Net spin moment per atom, bulk modulus, transverse speed of sound and Poisson's ratio of crystals that contain iron

Listed below are net spin moment per atom, bulk modulus, transverse speed of sound and Poisson's ratio of 9 crystals that contain iron. All values were calculated with PBEsol using the unnamed code.

```
crystal      structure  net moment per atom (μB)  bulk modulus (GPa)  transverse speed of sound (km/s)  Poisson's ratio
FeSiGe          I4/mmm                       0.0                 163                              4.05             0.23
FeCu3Se2S2       P-42m                       0.4                  39                              1.97             0.28
ScFeBi2O6           R3                       0.5                 110                              2.33             0.33
FeTeO4F           C2/c                       0.7                  42                              2.46             0.24
MnFeNi5Pt         Pmmm                       1.2                 220                              3.15             0.29
ZnFe2Co4Si      P4/mmm                       1.2                 227                              3.49             0.30
Al2InFe3Co6       Immm                       1.2                 202                              3.40             0.30
AlIn2Fe3Co6       Immm                       1.3                 193                              3.02             0.32
FeCo2Ge        Heusler                       1.4                 208                              2.78             0.35
```

Poisson's ratio and net spin moment per atom tend to rise together in this table. ScFeBi2O6 and MnFeNi5Pt go against this tendency. The Poisson's ratio of ScFeBi2O6 is 0.33 and that of MnFeNi5Pt is 0.29, but the net spin moment per atom of ScFeBi2O6, 0.5 μB, is smaller than that of MnFeNi5Pt, 1.2 μB.